The table lists the maximum shift of a host atom, defect formation energy and gap between filled and empty levels of 7 point defects in crystals that contain oxygen, calculated with PBEsol+D3(BJ) in SIESTA.

| crystal | crystal structure | defect | max. shift of a host atom (Å) | defect formation energy (eV) | gap between filled and empty levels (eV) |
|---|---|---|---|---|---|
| Zn5CdO6 | R3 | O vacancy (site 3 of 4), cell of 23 atoms | 0.4 | 4.29 | 1.3 |
| MgZnO2 | R3m | O vacancy (next to 3 Mg and 1 Zn), cell of 27 atoms | 0.3 | 5.75 | 2.1 |
| Si3SnO8 | Cmmm | O vacancy (next to 3 Si), cell of 23 atoms | 0.1 | 6.68 | 2.2 |
| LiO | P6_3/mmc | Li vacancy (site 2 of 2), cell of 31 atoms | 0.1 | 0.44 | 0.0 |
| Li2O | antifluorite | O vacancy, cell of 47 atoms | 0.1 | 1.13 | 2.2 |
| La2Sn2O7 | Fd-3m | O vacancy (next to 4 La), cell of 43 atoms | 0.0 | 7.36 | 0.0 |
| MgO | Pm-3n | Mg interstitial, cell of 25 atoms | 0.0 | 1.43 | 1.5 |

The highest defect formation energy belongs to the O vacancy in La2Sn2O7, the lowest to the Li vacancy in LiO. There is no evident relation between maximum shift of a host atom and defect formation energy in these data.

The pure elements serve as the reservoir for exchanged atoms, and every defect is neutral.